## Minimum direct gap and volume per atom across crystals of space group R3m

The table below lists the minimum direct gap and volume per atom of 15 crystals of space group R3m, all calculated with r2SCAN in VASP.

| crystal | minimum direct gap (eV) | volume per atom (Å³) |
|---|---|---|
| Cs2SnI3Br3 | 0.9 | 42.07 |
| KSe3Br | 1.4 | 35.29 |
| RbS3Cl | 1.9 | 30.98 |
| HfSiSn2O8 | 3.5 | 25.51 |
| GaIn3P4 | 0.9 | 24.36 |
| Al4SbAsP2 | 1.1 | 23.15 |
| Al4SbP3 | 1.1 | 22.52 |
| AlGa2In2P5 | 1.2 | 22.43 |
| Ga5As2P3 | 1.5 | 21.21 |
| CaZrNi2Sb2 | 0.9 | 20.35 |
| MgZn4S5 | 2.8 | 20.14 |
| Zr4NiPt3Ge4 | 1.4 | 18.91 |
| InBP2 | 0.5 | 18.26 |
| CaZnO2 | 2.0 | 14.67 |
| Si6SnC7 | 2.7 | 11.10 |

The largest volume per atom in the table belongs to Cs2SnI3Br3 (42.07 Å³), and the smallest to Si6SnC7 (11.10 Å³). No obvious pattern links the volume per atom of these crystals to their minimum direct gap. CaZrNi2Sb2 and MgZn4S5 have almost the same volume per atom (20.35 Å³ and 20.14 Å³), yet their values of minimum direct gap differ clearly: 0.9 eV against 2.8 eV.